## Worked example: substitution energy and density of states near the Fermi level of zinc-doped crystals

The substitution energy and density of states near the Fermi level of 13 zinc-doped crystals were calculated with r2SCAN. The program was the unnamed code. The results are in the table.

```
crystal      crystal structure                                                               defect  substitution energy (eV)  DOS within 0.4 eV of the Fermi level (states/eV per atom)
LaHg                    P4/mmm    Zn-doped, +3% biaxial strain in the (001) plane, cell of 32 atoms                     0.524                                                       1.08
Ru                         hcp                                           Zn-doped, cell of 36 atoms                     0.476                                                       0.80
GaFe3                    Fm-3m                                           Zn-doped, cell of 32 atoms                     0.433                                                       0.73
ScAl                      R-3m  Zn-doped, +4.5% biaxial strain in the (111) plane, cell of 32 atoms                     0.054                                                       0.52
Al3Co                   P4/mmm                                           Zn-doped, cell of 32 atoms                     1.365                                                       0.43
Nb2GaC                P6_3/mmc                                           Zn-doped, cell of 32 atoms                     0.593                                                       0.39
Al2Pt             antifluorite                                           Zn-doped, cell of 24 atoms                     2.614                                                       0.35
NiSi                      Pmmn                                           Zn-doped, cell of 32 atoms                     2.413                                                       0.31
NaIn2TlC2                P-6m2                                           Zn-doped, cell of 24 atoms                     1.044                                                       0.26
Al5Mo                     R-3c                                           Zn-doped, cell of 36 atoms                     0.233                                                       0.20
AlGaW2B2                  Amm2                                           Zn-doped, cell of 30 atoms                     0.473                                                       0.19
MnB2                    P6/mmm                                           Zn-doped, cell of 24 atoms                     2.930                                                       0.17
Ga4In2Sb3P3               Pmm2                                           Zn-doped, cell of 24 atoms                     0.288                                                       0.11
```

Is the substitution energy related to the density of states near the Fermi level here? The table shows no clear link. The substitution energy ranges from 0.054 eV for Zn-doped ScAl to 2.930 eV for Zn-doped MnB2.

Each defect is neutral. Its energy assumes that atoms are exchanged with the pure elements.